The table lists electron affinity, band gap and ionisation energy for 10 films with (11-20) faces. All values were calculated with HSE06@PBE in GPAW. The structures were relaxed beforehand with PBEsol.

| crystal | crystal structure | film | electron affinity (eV) | band gap (eV) | ionisation energy (eV) |
|---|---|---|---|---|---|
| AlGaO3(11-20) | R-3 | 4.9 Å | 4.32 | 3.81 | 8.13 |
| ZnSiN2(11-20) | R3m | 4.6 Å | 4.20 | 2.36 | 6.56 |
| Al3AsP2(11-20) | P3m1 | 3.9 Å | 3.45 | 2.90 | 6.35 |
| Mg3Te2S(11-20) | P3m1 | 8.7 Å | 3.06 | 3.24 | 6.29 |
| MgTe(11-20) | wurtzite | 6.8 Å | 2.81 | 3.46 | 6.27 |
| Al2AsP(11-20) | R3m | 7.9 Å | 4.06 | 1.91 | 5.96 |
| Na3LiS4(11-20) | P-6m2 | 10.8 Å | 2.66 | 2.20 | 4.86 |
| ZrSiC2(11-20) | P6_3mc | 8.2 Å | 2.36 | 1.66 | 4.01 |
| BaTlSiH(11-20) | P3m1 | 6.8 Å | 3.42 | 0.58 | 4.00 |
| Ca2BrN(11-20) | R-3m | 5.5 Å | 2.05 | 1.49 | 3.54 |

At the top of the electron affinity range is AlGaO3(11-20), with 4.32 eV. At the bottom is Ca2BrN(11-20), with 2.05 eV. Sorting by ionisation energy roughly sorts by electron affinity too. The crystals with a higher ionisation energy mostly show a larger electron affinity. Not every pair fits. For Mg3Te2S(11-20), the ionisation energy is 6.29 eV, higher than the 5.96 eV of Al2AsP(11-20). Its electron affinity of 3.06 eV is smaller than the 4.06 eV of Al2AsP(11-20). Another departure involves MgTe(11-20) and BaTlSiH(11-20). With 6.27 eV, MgTe(11-20) exceeds the 4.00 eV of BaTlSiH(11-20) in ionisation energy. The electron affinity of MgTe(11-20) still does not follow. At 2.81 eV, it is smaller than the 3.42 eV of BaTlSiH(11-20).